## Calculated maximum shift of a host atom, maximum gap near the Fermi level and defect formation energy of point defects in crystals that contain arsenic

Using GPAW with PBEsol, we calculated the maximum shift of a host atom, maximum gap near the Fermi level and defect formation energy of 11 point defects in crystals that contain arsenic. The table summarizes the values.

| crystal | crystal structure | defect | max. shift of a host atom (Å) | max. gap near the Fermi level (eV) | defect formation energy (eV) |
|---|---|---|---|---|---|
| B2AsP | P-4m2 | P interstitial, cell of 33 atoms | 1.005 | 0.434 | 6.0 |
| GeAsSe | – | Ge vacancy (site 1 of 2), sheet, cell of 23 atoms | 0.909 | 0.628 | 2.2 |
| GaAs | wurtzite | H interstitial, cell of 37 atoms | 0.472 | 0.392 | 1.7 |
| K4ZnAs2 | R-3m | K interstitial, cell of 29 atoms | 0.441 | 0.672 | 0.6 |
| Al2AsP | R3m | As vacancy, +1.2% biaxial strain in the (0001) plane, cell of 51 atoms | 0.356 | 1.098 | 4.0 |
| Al5GaAs6 | Pmm2 | Al vacancy (site 2 of 3), cell of 23 atoms | 0.317 | 0.815 | 3.8 |
| AlGa2As3 | Imm2 | Ga vacancy, cell of 29 atoms | 0.313 | 0.791 | 3.5 |
| B3SbAs2 | P3m1 | Sb-on-As antisite (site 1 of 2), cell of 24 atoms | 0.142 | 0.632 | 0.8 |
| Al2SbAs | Cm | As-on-Sb antisite (site 3 of 3), cell of 24 atoms | 0.127 | 0.779 | -0.7 |
| Al4As3P | Pmm2 | As-on-P antisite, cell of 32 atoms | 0.064 | 1.222 | 0.3 |
| Al3Ga2As5 | R3m | Al-on-Ga antisite (site 1 of 2), cell of 30 atoms | 0.006 | 1.084 | -0.3 |

The highest defect formation energy in the table belongs to the P interstitial in B2AsP (6.0 eV), and the lowest belongs to the As-on-Sb antisite in Al2SbAs (-0.7 eV). The defect formation energy and the maximum shift of a host atom mostly move in the same direction. A crystal with a higher defect formation energy usually also has a larger maximum shift of a host atom. One exception: the As vacancy in Al2AsP has a higher defect formation energy than the Ge vacancy in GeAsSe (4.0 eV against 2.2 eV), while the maximum shift of a host atom of the As vacancy in Al2AsP is smaller (0.356 Å against 0.909 Å). Another exception is the Al vacancy in Al5GaAs6 compared with the H interstitial in GaAs. The defect formation energy of the Al vacancy in Al5GaAs6 is higher, at 3.8 eV versus 1.7 eV, but its maximum shift of a host atom (0.317 Å) is smaller than that of the H interstitial in GaAs (0.472 Å). Splitting the table by whether the crystals contain phosphorus gives 3 crystals with a mean defect formation energy of 3.4 eV, and a mean of 1.4 eV for the rest.

Each defect is neutral, and the pure elements serve as the source and sink for the atoms exchanged.